Calculated densities of states near the Fermi level of crystals that contain tantalum

I ran PBE calculations in CP2K 2026.2 for 15 crystals that contain tantalum, and the table gives the resulting densities of states near the Fermi level. The geometries used here come from an earlier relaxation with PBEsol. The mean atomic mass follows from the formula alone and was not calculated. Whether each of these crystals can be synthesised is not something these calculations reveal, and some of them exist only on paper.

| crystal | structure | DOS within 0.2 eV of the Fermi level (states/eV per atom) | mean atomic mass (u) |
|---|---|---|---|
| BaTaS3 | P6_3/mmc | 0.27 | 83 |
| Ta3NbC4 | I4/mmm | 0.32 | 85 |
| TaNbCN | P-6m2 | 0.49 | 75 |
| Ta5SbAs3 | Cm | 0.33 | 139 |
| ScTaO2 | Pnnm | 0.30 | 64 |
| Hf2TaC3 | P-3m1 | 0.22 | 96 |
| TaCr3CN3 | P3m1 | 0.41 | 49 |
| Ta2WC3 | Immm | 0.36 | 97 |
| ZrTaNb2N4 | P3m1 | 0.20 | 64 |
| Ta2NbVC3 | R3m | 0.43 | 77 |
| Ti2TaAl5 | P4/mmm | 0.50 | 51 |
| Ta6CN2 | P312 | 0.29 | 125 |
| Ta3Ga2 | P4/mbm | 0.32 | 136 |
| HfTaMo2 | P4/mmm | 1.14 | 138 |
| Ta2Nb3 | R-3m | 1.28 | 128 |

Of the crystals listed, Ta2Nb3 has the highest density of states near the Fermi level, at 1.28 states/eV per atom, while ZrTaNb2N4 has the lowest, at 0.20 states/eV per atom. Within this table, knowing the density of states near the Fermi level of a crystal tells one little about its mean atomic mass.